# Computed maximum atomic spin moment, degree of spin polarisation near the Fermi level and density of states near the Fermi level in crystals of space group I4/mmm

Calculations with LDA, performed in SIESTA 5.4.2, provide the maximum atomic spin moment, degree of spin polarisation near the Fermi level and density of states near the Fermi level of the 12 crystals of space group I4/mmm gathered in the following table. The structures used here had previously been relaxed with PBE.

| crystal | max. spin moment of an atom (μB) | degree of spin polarisation (%) | DOS within 0.2 eV of the Fermi level (states/eV per atom) |
|---|---|---|---|
| Ni2Pd | 0.70 | 78 | 1.79 |
| TiAl2Ir | 1.02 | 70 | 0.91 |
| TiAl2Rh | 0.95 | 70 | 0.99 |
| Co2Au | 1.66 | 65 | 0.92 |
| Ni2PdPt | 0.75 | 64 | 1.63 |
| TiAl2Co | 0.72 | 58 | 0.95 |
| Fe2PdPt | 2.90 | 51 | 0.70 |
| HfCr2N3 | 2.58 | 41 | 0.48 |
| BaCo2As2 | 0.37 | 16 | 0.89 |
| MnNi4Cu3 | 3.24 | 14 | 0.97 |
| Ti2CrN3 | 2.13 | 7 | 0.37 |
| Mn2Au | 3.38 | 4 | 0.75 |

Crystals with a higher density of states near the Fermi level tend to have a higher degree of spin polarisation near the Fermi level as well. Among the departures from this tendency is MnNi4Cu3. Its density of states near the Fermi level of 0.97 states/eV per atom exceeds the 0.91 states/eV per atom of TiAl2Ir, whereas its degree of spin polarisation near the Fermi level (14 %) is lower than the 70 % found for TiAl2Ir. The comparison of BaCo2As2 with Fe2PdPt gives a further case of this kind. With a density of states near the Fermi level of 0.89 states/eV per atom, BaCo2As2 lies above Fe2PdPt at 0.70 states/eV per atom, and still its degree of spin polarisation near the Fermi level (16 %) is lower than that of Fe2PdPt (51 %). For the 3 entries that contain nickel, the mean density of states near the Fermi level comes to 1.46 states/eV per atom. The other entries average 0.77 states/eV per atom.